## Mean nearest-neighbour distance, elastic constant C11 and elastic constant C12 in crystals that contain selenium, computed values

We ran PBE+D3(BJ) calculations in the unnamed plane-wave code for 9 crystals that contain selenium. The table shows the resulting mean nearest-neighbour distance, elastic constant C11 and elastic constant C12.

```
crystal	mean nearest-neighbour distance (Å)	C11 (GPa)	C12 (GPa)
PtSnSe2S2 (P3m1)	2.54	140	44
Mo4Te3Se4S (P3m1)	2.56	170	36
VSeS (P3m1)	2.38	151	12
Sc2TeSe (P3m1)	2.77	98	23
VSe2 (CdI2 type)	2.47	133	12
Sn2TeSeS2 (P3m1)	2.69	81	34
Hf3SnSe8 (P-3m1)	2.68	98	28
In4Se3S (R3m)	2.63	66	21
TiSe2 (CdI2 type)	2.54	118	26
```

The elastic constant C11 is highest for Mo4Te3Se4S (170 GPa) and lowest for In4Se3S (66 GPa). Crystals with a higher elastic constant C11 tend to have a smaller mean nearest-neighbour distance. Take Mo4Te3Se4S and VSe2. The elastic constant C11 of Mo4Te3Se4S is higher (170 GPa vs. 133 GPa), but its mean nearest-neighbour distance is larger (2.56 Å vs. 2.47 Å). This goes against the trend.